With r2SCAN in the unnamed plane-wave code, the ionisation energy, band gap and electron affinity were calculated for 14 films that contain phosphorus. The results are listed in the table.

```
crystal,crystal structure,film,ionisation energy (eV),band gap (eV),electron affinity (eV)
GaAlP2(11-20),P3m1,9.6 Å,5.856,2.037,3.82
ZnP2(100),Pna2_1,18.4 Å,5.186,1.625,3.56
Ga5As2P3(11-20),R3m,7.9 Å,5.438,1.412,4.03
Zn7Al7P5S7N2(11-20),–,"13 Å, N at the surface",5.535,2.220,3.32
Li5Zn7In2P7(110),–,"14 Å, In at the surface",4.113,1.010,3.10
La5As4P(010),Immm,9.1 Å,3.787,0.149,3.64
BaZn2P2(100),I4/mmm,5.9 Å,3.848,0.310,3.54
In2PN(11-20),P3m1,5.8 Å,5.343,0.786,4.56
In5AsP4(11-20),R3m,8.5 Å,5.389,1.518,3.87
Al3In3SbAs3P2(10-10),P31m,12.4 Å,5.300,1.476,3.82
Ga3Sb2P(010),Imm2,6.2 Å,5.058,0.308,4.75
AlGa2P3(010),–,"12 Å, P at the surface",5.821,1.512,4.31
GaIn3P4(010),Cm,10.2 Å,5.429,1.359,4.07
AlP(10-10),wurtzite,16.7 Å,5.898,2.149,3.75
```

The ionisation energy and the band gap tend to rise together. A higher ionisation energy is mostly found with a larger band gap. Against this tendency, the band gap of Ga5As2P3(11-20) (1.412 eV) is smaller than that of ZnP2(100) (1.625 eV), although Ga5As2P3(11-20) has a higher ionisation energy (5.438 eV against 5.186 eV). Averaged over the 5 crystals that contain aluminium, the ionisation energy is 5.682 eV. Averaged over the others, it is 4.843 eV.